Crystals of space group P3m1: band gaps

We calculated the band gaps of 8 crystals of space group P3m1. The method was PBE, and the program was GPAW. The crystal structures were relaxed beforehand with r2SCAN+D3(BJ). The mean atomic mass is given for reference. It is obtained from the formula, not from the calculations. Some of these crystals exist only on paper. Calculations of this kind do not show whether all of them can be made.

```
crystal	band gap (eV)	mean atomic mass (u)
TiSnSe3S	0.00	73
TaNbSb2C4	0.00	71
Ga8Te4Se3S	0.23	84
NbWSe2S2	0.00	83
HfPtSe2S2	0.50	99
HfSeS	0.75	97
GeSnSe3S	0.20	77
Si5Ge4C3	0.00	39
```

Crystals with a higher mean atomic mass tend to have a larger band gap. The trend is not strict. NbWSe2S2 and GeSnSe3S run against this trend. NbWSe2S2 has the higher mean atomic mass (83 u against 77 u). Yet its band gap is smaller, at 0.00 eV against 0.20 eV.